Below you will find change in volume per atom and distance to the site's neighbours of 12 point defects in crystals that contain titanium. The numbers come from GFN1-xTB calculations run in tblite.

| crystal | crystal structure | defect | change in volume (%) | mean distance to neighbours (Å) |
|---|---|---|---|---|
| Ti8C5 | R-3m | 20% P | 9.2 | 2.327 |
| Ti4C3N | R-3m | Cl-doped, cell of 32 atoms | 3.9 | 2.326 |
| TiN | rock salt | Bi-doped, cell of 32 atoms | 3.1 | 2.330 |
| Ti2C | R-3m | P-doped, cell of 36 atoms | 2.8 | 2.388 |
| Ti2N | rutile | 12.5% Hf | 1.7 | 2.195 |
| Ti4CN3 | Cmmm | 8.33% F | 1.6 | 2.218 |
| Ti3CN2 | P-3m1 | 12.5% B | 1.5 | 2.149 |
| Ti2CN | I4_1/amd | 25% B | 1.4 | 2.148 |
| Ti5C2N3 | I4/mmm | 10% Hf | 1.2 | 2.166 |
| TiC | rock salt | B-doped, cell of 32 atoms | 0.7 | 2.181 |
| Ti | hcp | 6.25% Mg | −2.4 | 2.927 |
| Ti4C3 | R-3m | Cd-doped, cell of 28 atoms | −3.4 | 2.457 |

Of all the crystals listed, Ti8C5 with 20% P has the largest change in volume per atom (9.2 %) and Cd-doped Ti4C3 the smallest (−3.4 %). We could not find any clear link between change in volume per atom and distance to the site's neighbours in these results.